# Computed elastic constant C13 and transverse speed of sound of selected crystals that contain carbon

The elastic constant C13 and transverse speed of sound of 18 crystals that contain carbon were obtained from PET-MAD-S 1.6 calculations performed with UPET and are collected in the table.

| crystal | structure | C13 (GPa) | transverse speed of sound (km/s) |
|---|---|---|---|
| Ti3CN2 | P-3m1 | 155.94 | 5.654 |
| NbVCO | P3m1 | 162.04 | 3.458 |
| In2CN | P4/mmm | 108.83 | 3.196 |
| Ga2InAg3C3 | P-62m | 33.58 | 2.662 |
| HfWC | P3m1 | 147.58 | 2.722 |
| Si3C | P3m1 | 74.53 | 5.136 |
| SiC | P3m1 | 37.31 | 7.237 |
| Hf5CN4 | R-3m | 152.42 | 3.250 |
| VMoC2 | P4/mmm | 119.73 | 4.399 |
| Nb2V3C5 | I4/mmm | 95.27 | 4.768 |
| TaSiC2 | P-4m2 | 159.26 | 3.292 |
| Ca3Hf3Ge2C2 | P-4m2 | 44.09 | 2.958 |
| TiTa2W2C5 | I4/mmm | 114.61 | 3.569 |
| HfTa2SiC4 | P3m1 | 149.20 | 3.034 |
| Hf3W2C5 | I-4m2 | 151.73 | 2.469 |
| ScAl3C3 | P6_3/mmc | 60.41 | 6.357 |
| TiRuWC | P-6m2 | 173.48 | 3.022 |
| Ga2InHg3C3 | P-62m | 31.13 | 1.934 |

Among the crystals listed, the elastic constant C13 is highest for TiRuWC, at 173.48 GPa, and lowest for Ga2InHg3C3, at 31.13 GPa. For the crystals listed, the elastic constant C13 does not follow the transverse speed of sound in any evident way. Averaged over the 3 crystals that contain indium, the elastic constant C13 is 57.85 GPa. For the remaining crystals, the average is 119.84 GPa.